**Calculated distance to the site's neighbours and change in volume per atom of point defects in crystals that contain zinc**

Each row of the table is one of 7 point defects in crystals that contain zinc, and the columns give its distance to the site's neighbours and change in volume per atom. The numbers were calculated in SevenNet with SevenNet-l3i5.

| crystal | crystal structure | defect | mean distance to neighbours (Å) | change in volume (%) |
|---|---|---|---|---|
| Cu2ZnSnS4 | I-42m | Fe-doped, cell of 32 atoms | 2.294 | -0.40 |
| ZnCd3Te4 | P-43m | Ga-doped, cell of 32 atoms | 2.714 | 0.28 |
| MgZn2O3 | P3m1 | H-doped, cell of 24 atoms | 2.065 | 0.95 |
| Mg3Zn2O5 | R-3m | 6.67% F | 2.266 | 2.28 |
| ZnP2 | Pna2_1 | Sb-doped, cell of 24 atoms | 2.544 | 3.11 |
| MgZn5O6 | P3m1 | Cl-doped, cell of 36 atoms | 2.419 | 3.36 |
| ZnCO3 | R-3c | Sb-doped, cell of 40 atoms | 2.298 | 4.93 |

The largest change in volume per atom here is that of Sb-doped ZnCO3, 4.93 %, and the smallest is that of Fe-doped Cu2ZnSnS4, -0.40 %. In this table the change in volume per atom and the distance to the site's neighbours show no clear relation. Averaging the change in volume per atom over the 4 crystals that contain oxygen gives 2.88 %. The same average over the other crystals gives 1.00 %.